Computed defect formation energy and maximum shift of a host atom of copper interstitials

For 11 copper interstitials, the defect formation energy and maximum shift of a host atom given below were calculated with PET-OMat-S using UPET.

```
crystal,crystal structure,defect,defect formation energy (eV),max. shift of a host atom (Å)
CdO,rock salt,"Cu interstitial, cell of 33 atoms",2.656,0.387
Al4As3P,Amm2,"Cu interstitial, cell of 33 atoms",1.391,0.069
MgSe,wurtzite,"Cu interstitial, cell of 37 atoms",2.001,0.146
ScAs,rock salt,"Cu interstitial, cell of 33 atoms",0.838,0.215
RbH,rock salt,"Cu interstitial, cell of 33 atoms",1.327,0.899
Si5Ge5SnC,Pm,"Cu interstitial, cell of 25 atoms",0.285,1.280
Cu2As,P4/nmm,"Cu interstitial, cell of 25 atoms",0.651,0.244
InCuO2,R-3m,"Cu interstitial, −2% biaxial strain in the (0001) plane, cell of 29 atoms",2.115,0.398
CaF2,I4/mmm,"Cu interstitial, +1% biaxial strain in the (001) plane, cell of 25 atoms",5.126,0.102
Zr3N4,Fd-3m,"Cu interstitial, cell of 29 atoms",2.289,1.263
TaWSi2C4,P3m1,"Cu interstitial, cell of 33 atoms",1.754,0.226
```

The maximum shift of a host atom does not follow the defect formation energy in any clear way here. The Cu interstitial in Si5Ge5SnC has the largest maximum shift of a host atom in the table, 1.280 Å, and the Cu interstitial in Al4As3P the smallest, 0.069 Å. A mean maximum shift of a host atom of 0.176 Å holds for the 3 crystals that contain arsenic, against 0.588 Å for the rest.